# Calculated density, formation energy and lattice parameter a for crystals of the NiAs type

Below are the density, formation energy and lattice parameter a of 19 crystals of the NiAs type. They were calculated with the unnamed code, using HSE06. The mean atomic mass required no calculation. It was determined from the formula of each crystal.

<table>
<tr><th>crystal</th><th>mean atomic mass (u)</th><th>density (g/cm³)</th><th>formation energy (eV/atom)</th><th>a (Å)</th></tr>
<tr><td>CrP</td><td>41.48</td><td>5.849</td><td>-0.106</td><td>3.026</td></tr>
<tr><td>MoC</td><td>53.98</td><td>8.767</td><td>0.017</td><td>2.886</td></tr>
<tr><td>AuPb</td><td>202.08</td><td>13.202</td><td>-0.076</td><td>4.568</td></tr>
<tr><td>TaS</td><td>106.50</td><td>11.706</td><td>-0.811</td><td>3.233</td></tr>
<tr><td>CoSn</td><td>88.82</td><td>8.988</td><td>0.317</td><td>3.766</td></tr>
<tr><td>TiSi</td><td>37.98</td><td>4.299</td><td>-0.540</td><td>2.857</td></tr>
<tr><td>VS</td><td>41.50</td><td>5.355</td><td>-0.982</td><td>3.136</td></tr>
<tr><td>TiGe</td><td>60.25</td><td>5.652</td><td>-0.494</td><td>3.585</td></tr>
<tr><td>NbN</td><td>53.46</td><td>8.495</td><td>-1.267</td><td>2.950</td></tr>
<tr><td>PdGe</td><td>89.53</td><td>8.893</td><td>-0.461</td><td>3.660</td></tr>
<tr><td>MoP</td><td>63.46</td><td>7.470</td><td>-0.687</td><td>3.191</td></tr>
<tr><td>NbSe</td><td>85.94</td><td>8.208</td><td>-0.689</td><td>3.396</td></tr>
<tr><td>NbS</td><td>62.48</td><td>6.804</td><td>-1.078</td><td>3.268</td></tr>
<tr><td>TiSn</td><td>83.29</td><td>6.287</td><td>-0.151</td><td>3.910</td></tr>
<tr><td>AuSn</td><td>157.84</td><td>11.390</td><td>-0.135</td><td>4.364</td></tr>
<tr><td>MoAs</td><td>85.44</td><td>8.989</td><td>-0.276</td><td>3.301</td></tr>
<tr><td>AuBi</td><td>202.97</td><td>13.192</td><td>-0.023</td><td>4.592</td></tr>
<tr><td>TaN</td><td>97.48</td><td>15.424</td><td>-1.199</td><td>2.940</td></tr>
<tr><td>CoS</td><td>45.50</td><td>6.176</td><td>-0.255</td><td>3.270</td></tr>
</table>

Of all entries, the lattice parameter a of AuBi was largest (4.592 Å), and that of TiSi was smallest (2.857 Å). Crystals with a larger lattice parameter a mostly had a higher mean atomic mass as well. One exception was TiGe: its lattice parameter a was larger than that of TaN (3.585 Å against 2.940 Å), yet its mean atomic mass was lower (60.25 u against 97.48 u).